**Calculated maximum atomic spin moment and distance to the site's neighbours of point defects in crystals that contain molybdenum**

For 14 point defects in crystals that contain molybdenum, the maximum atomic spin moment and distance to the site's neighbours were calculated with PBE in the unnamed code. The values are given below.

```json
[
  {"crystal": "NiMoP2", "crystal structure": "P6_3/mmc", "defect": "Mn-doped, cell of 32 atoms", "max. spin moment of an atom (μB)": 1.9, "mean distance to neighbours (Å)": 2.489},
  {"crystal": "TaCrMoC3", "crystal structure": "P3m1", "defect": "N-doped, +1% biaxial strain in the (0001) plane, cell of 24 atoms", "max. spin moment of an atom (μB)": 1.9, "mean distance to neighbours (Å)": 2.226},
  {"crystal": "CrMo3N4", "crystal structure": "P-6m2", "defect": "Mn-doped, cell of 32 atoms", "max. spin moment of an atom (μB)": 2.3, "mean distance to neighbours (Å)": 2.188},
  {"crystal": "CrMo7N8", "crystal structure": "Cm", "defect": "F-doped, cell of 32 atoms", "max. spin moment of an atom (μB)": 0.7, "mean distance to neighbours (Å)": 2.366},
  {"crystal": "Al10WMo", "crystal structure": "P312", "defect": "Fe-doped, cell of 48 atoms", "max. spin moment of an atom (μB)": 2.3, "mean distance to neighbours (Å)": 2.741},
  {"crystal": "Ba2ZnMoO6", "crystal structure": "Fm-3m", "defect": "N-doped, cell of 40 atoms", "max. spin moment of an atom (μB)": 0.3, "mean distance to neighbours (Å)": 1.926},
  {"crystal": "VMoN2", "crystal structure": "P6_3/mmc", "defect": "Co-doped, cell of 32 atoms", "max. spin moment of an atom (μB)": 1.8, "mean distance to neighbours (Å)": 2.121},
  {"crystal": "Cr3MoO8", "crystal structure": "Pm", "defect": "12.5% N", "max. spin moment of an atom (μB)": 2.0, "mean distance to neighbours (Å)": 1.891},
  {"crystal": "W3MoO12", "crystal structure": "P4", "defect": "8.33% N", "max. spin moment of an atom (μB)": 0.4, "mean distance to neighbours (Å)": 1.790},
  {"crystal": "GaMo4S8", "crystal structure": "F-43m", "defect": "W-doped, cell of 26 atoms", "max. spin moment of an atom (μB)": 0.2, "mean distance to neighbours (Å)": 2.595},
  {"crystal": "Ti3Al2Mo3C4", "crystal structure": "P3m1", "defect": "Fe-doped, cell of 48 atoms", "max. spin moment of an atom (μB)": 1.4, "mean distance to neighbours (Å)": 1.989},
  {"crystal": "V2MoO8", "crystal structure": "–", "defect": "Sn-doped, sheet, cell of 33 atoms", "max. spin moment of an atom (μB)": 0.8, "mean distance to neighbours (Å)": 2.027},
  {"crystal": "FeMoAs2", "crystal structure": "Pmn2_1", "defect": "25% W", "max. spin moment of an atom (μB)": 2.0, "mean distance to neighbours (Å)": 2.559},
  {"crystal": "CrMoCN", "crystal structure": "P3m1", "defect": "Sb-doped, cell of 36 atoms", "max. spin moment of an atom (μB)": 1.1, "mean distance to neighbours (Å)": 2.334}
]
```

No tendency linking the distance to the site's neighbours to the maximum atomic spin moment can be made out from these values.